## Surface energy, electron affinity and minimum direct gap in films with (010) faces

Here are 6 films with (010) faces, each with its surface energy, electron affinity and minimum direct gap. None of these numbers is measured. They come from PBEsol calculations that I ran in the unnamed code.

```
crystal,crystal structure,film,surface energy (J/m²),electron affinity (eV),minimum direct gap (eV)
La2ScInO6(010),P2_1/c,8.5 Å,1.2,2.99,2.69
Pb2TeSe(010),C2/m,11.1 Å,0.4,4.33,0.34
GaHO2(010),Pnma,4.5 Å,1.2,5.66,2.82
SnPb4TeSe4(010),R3m,4.3 Å,0.3,3.38,1.31
ThZrTiO6(010),Cm,3.9 Å,0.9,3.04,3.72
Li3AlGa2O6(010),Cm,9.2 Å,0.8,4.10,1.98
```

The surface energy and the minimum direct gap largely move in step: the higher the one, the larger the other, as a rule. The tendency does not hold for La2ScInO6(010) compared with ThZrTiO6(010). Although the surface energy of La2ScInO6(010) is higher (1.2 J/m² against 0.9 J/m²), its minimum direct gap, 2.69 eV, is smaller than the 3.72 eV of ThZrTiO6(010).